**Volume per atom, minimum direct gap and formation energy of crystals of space group Cmcm**

Here we consider 8 crystals of space group Cmcm and report their volume per atom, minimum direct gap and formation energy, which were calculated at the LDA level with VASP 6.6.1.

| crystal | volume per atom (Å³) | minimum direct gap (eV) | formation energy (eV/atom) |
|---|---|---|---|
| SiGe3 | 21.813 | 0.3 | 0.016 |
| BaBiClO2 | 20.730 | 3.3 | -2.292 |
| AgAuS | 18.886 | 0.2 | 0.037 |
| SiO2 | 17.646 | 5.4 | -3.127 |
| CaTi2O5 | 14.212 | 2.8 | -3.405 |
| CaSn2O5 | 13.973 | 1.8 | -2.350 |
| TaBiO4 | 13.745 | 2.7 | -2.575 |
| InAsO4 | 12.706 | 1.8 | -1.710 |

In most cases, a crystal with a higher formation energy than another has a smaller minimum direct gap. An example of an exception is provided by BaBiClO2 and TaBiO4. The formation energy is higher for BaBiClO2 (-2.292 eV/atom) than for TaBiO4 (-2.575 eV/atom), but the minimum direct gap is larger for BaBiClO2, at 3.3 eV against 2.7 eV. The formation energy ranges from -3.405 eV/atom for CaTi2O5 to 0.037 eV/atom for AgAuS. LDA usually gives volumes slightly smaller than measured, and therefore densities slightly too high.